Crystals of space group P-4m2: band gap, density and lattice parameter a

We take 15 crystals of space group P-4m2 and compare their band gap, density and lattice parameter a, calculated with PW91 using GPAW 26.7.0. No calculation is needed for the mean atomic mass, since the formula fixes it.

```
crystal    band gap (eV)  density (g/cm³)  mean atomic mass (u)  a (Å)
GaAlN2              2.60              4.6                  31.2   3.18
GaAlP2              1.64              3.1                  39.7   3.91
Si3Sn               0.25              3.5                  50.7   4.06
Zr3HfS8             0.86              4.7                  59.1   4.40
GaInP2              0.72              4.3                  61.6   4.05
GaAlAs2             0.84              4.3                  61.6   4.06
In2AsN              0.00              6.0                  79.6   3.95
GaInAs2             0.00              5.2                  83.6   4.21
In2AsP              0.00              5.0                  83.9   4.28
In4SbAsP2           0.00              5.1                  89.7   4.36
Zr3HfSe8            0.38              6.2                  90.3   4.64
In2SbN              0.00              6.2                  91.4   3.95
GaInSb2             0.00              5.4                 107.0   4.52
ZnCdTe2             0.73              5.6                 108.2   4.49
HgCdTe2             0.00              6.5                 142.1   4.68
```

The highest density belongs to HgCdTe2, at 6.5 g/cm³, and the lowest density to GaAlP2, at 3.1 g/cm³. Crystals with a higher mean atomic mass tend to have a higher density as well, though not in every case. The trend fails for In4SbAsP2 and In2AsN. In4SbAsP2 leads in mean atomic mass, 89.7 u to 79.6 u, and yet its density of 5.1 g/cm³ is lower than the 6.0 g/cm³ of In2AsN. Compared with In2AsN, In4SbAsP2 has heavier atoms but a lower density. Each atom in In4SbAsP2 takes up 29.278 Å³, against 21.920 Å³ in In2AsN. With density equal to mean atomic mass over volume per atom, the larger volume explains the result. For the 3 crystals that contain aluminium, the mean density comes to 4.0 g/cm³. The others average 5.3 g/cm³. Moving down the group, the density changes direction along the way: GaAlN2 4.6 g/cm³, GaAlP2 3.1 g/cm³, GaAlAs2 4.3 g/cm³. Volumes from PW91 are usually slightly larger than measured ones, and densities correspondingly slightly lower.